## Basal-plane Drude plasma energy, formation energy and c-axis phonon-limited resistivity at 300 K of crystals of two elements

For 7 crystals of two elements, the basal-plane Drude plasma energy, formation energy and c-axis phonon-limited resistivity at 300 K were calculated with PBEsol using the unnamed plane-wave code, and the results are collected below.

| crystal | structure | basal-plane Drude plasma energy (eV) | formation energy (eV/atom) | c-axis phonon-limited resistivity at 300 K (μΩ cm) |
|---|---|---|---|---|
| Al4Cu | I4/mmm | 9.7 | −0.08 | 6 |
| TiH2 | I4/mmm | 3.1 | −0.60 | 22 |
| In3Pt2 | P-3m1 | 5.7 | −0.49 | 15 |
| Al2Cu | CdI2 type | 8.3 | −0.10 | 9 |
| Cu3Pt | I4/mmm | 6.2 | −0.11 | 3 |
| AlCu5 | P-62m | 7.5 | −0.14 | 3 |
| Nb2C | CdI2 type | 3.2 | −0.55 | 34 |

- Al4Cu has the highest formation energy in the table, at −0.08 eV/atom, and TiH2 the lowest, at −0.60 eV/atom.
- As a rule, the formation energy and the basal-plane Drude plasma energy go up together here, though not in every case.
- It does not hold for Cu3Pt and AlCu5. Here the crystal with the higher formation energy, Cu3Pt (−0.11 eV/atom against −0.14 eV/atom), is also the one whose basal-plane Drude plasma energy is lower (6.2 eV against 7.5 eV).